The table lists the Fermi velocity and density of states near the Fermi level of 10 crystals of space group P3m1, calculated with TPSS in VASP. Prior to these calculations, the structures were relaxed with PBEsol. The column of mean atomic mass follows from composition alone.

```
crystal	mean atomic mass (u)	mean Fermi velocity (×10⁵ m/s)	DOS within 0.2 eV of the Fermi level (states/eV per atom)
Hg2AsI	150.75	6.764	0.3
Hg2AsBr	139.00	6.863	0.3
Hg2AsCl	127.89	6.889	0.3
Hg2AsF	123.78	6.613	0.3
CuSbSe2	85.81	3.987	0.5
HfMoCN	75.11	3.932	0.4
TiTaCN	63.71	2.600	0.8
HfTiCN	63.09	3.164	0.6
TiNbCN	41.70	2.479	0.7
TiVCN	31.21	2.192	0.8
```

Crystals with a higher mean atomic mass tend to have a higher Fermi velocity. The tendency does not hold for Hg2AsI and Hg2AsCl. Although Hg2AsI has the higher mean atomic mass, 150.75 u compared with 127.89 u, its Fermi velocity of 6.764 ×10⁵ m/s is lower than the 6.889 ×10⁵ m/s of Hg2AsCl. The mean Fermi velocity is 6.782 ×10⁵ m/s among the 4 crystals that contain mercury and 3.059 ×10⁵ m/s among the others.